### Crystals that contain yttrium: calculated Poisson's ratio, transverse speed of sound, mean nearest-neighbour distance and maximum zone-centre phonon frequency without LO shift

We calculated the Poisson's ratio, transverse speed of sound, mean nearest-neighbour distance and maximum zone-centre phonon frequency without LO shift of 11 crystals that contain yttrium with PBEsol in VASP. The table gives the values.

| crystal | structure | Poisson's ratio | transverse speed of sound (km/s) | mean nearest-neighbour distance (Å) | max. phonon at Γ, no LO shift (cm⁻¹) |
|---|---|---|---|---|---|
| YCd3 | Fm-3m | 0.3293 | 1.8 | 3.055 | 160.5 |
| YCu2Pb | Heusler | 0.3418 | 1.8 | 2.882 | 168.4 |
| YAlAg2 | Heusler | 0.3980 | 1.7 | 2.917 | 202.1 |
| Y4As2S3 | P-6m2 | 0.3004 | 2.7 | 2.717 | 368.2 |
| YIn5N6 | P-3m1 | 0.2631 | 3.5 | 2.341 | 576.1 |
| YInO3 | R3c | 0.3320 | 3.0 | 2.154 | 580.0 |
| Y3Sc2AlN6 | P2/m | 0.2335 | 4.8 | 2.259 | 631.1 |
| YSc2Al3N6 | C2/m | 0.2225 | 5.6 | 2.049 | 709.9 |
| YAl2GaN4 | Pm | 0.3266 | 3.8 | 1.931 | 731.2 |
| Y2AlInN4 | P3m1 | 0.3650 | 2.8 | 2.084 | 743.1 |
| YVO4 | I4_1/amd | 0.3366 | 3.4 | 1.806 | 899.4 |

In this set, the Poisson's ratio was highest for YAlAg2, with 0.3980, and lowest for YSc2Al3N6, with 0.2225. The Poisson's ratio and the transverse speed of sound mostly ran in opposite directions: crystals with a higher Poisson's ratio generally showed a lower transverse speed of sound. The tendency did not hold for YVO4 and Y4As2S3. Although the Poisson's ratio of YVO4 was higher (0.3366, compared with 0.3004), its transverse speed of sound came out higher (3.4 km/s, compared with 2.7 km/s). Another exception was found for Y2AlInN4 and YCd3. Although the Poisson's ratio of Y2AlInN4 was higher (0.3650, compared with 0.3293 for YCd3), its transverse speed of sound of 2.8 km/s was higher than the 1.8 km/s of YCd3.